Computed elastic constant C12 and Poisson's ratio of selected crystals of space group R-3m that contain nitrogen

We calculated the elastic constant C12 and Poisson's ratio of 9 crystals of space group R-3m that contain nitrogen with PET-OMat-S in UPET, and the table summarizes the results.

| crystal | C12 (GPa) | Poisson's ratio |
|---|---|---|
| Hf3Mo2N5 | 262.28 | 0.347 |
| Zr3Mo2N5 | 223.46 | 0.355 |
| Ti3Mo2N5 | 193.92 | 0.331 |
| TiNb6N7 | 168.71 | 0.365 |
| Hf5GeN8 | 155.67 | 0.345 |
| Hf3V2CN4 | 151.84 | 0.261 |
| Hf7CN6 | 147.03 | 0.259 |
| Zr2Hf2C3N | 119.19 | 0.209 |
| SiGe5N8 | 104.19 | 0.175 |

Hf3Mo2N5 has the highest elastic constant C12 in the table (262.28 GPa), and SiGe5N8 the lowest (104.19 GPa). Crystals with a higher elastic constant C12 mostly have a higher Poisson's ratio as well, though this is a tendency and not a strict rule. Hf3Mo2N5 and TiNb6N7 go against this trend. Hf3Mo2N5 has the higher elastic constant C12 of the two (262.28 GPa against 168.71 GPa), yet its Poisson's ratio (0.347) is lower than that of TiNb6N7 (0.365). The series Ti3Mo2N5 193.92 GPa, Zr3Mo2N5 223.46 GPa, Hf3Mo2N5 262.28 GPa replaces one element by the next one down its group each time. The elastic constant C12 goes up at each step.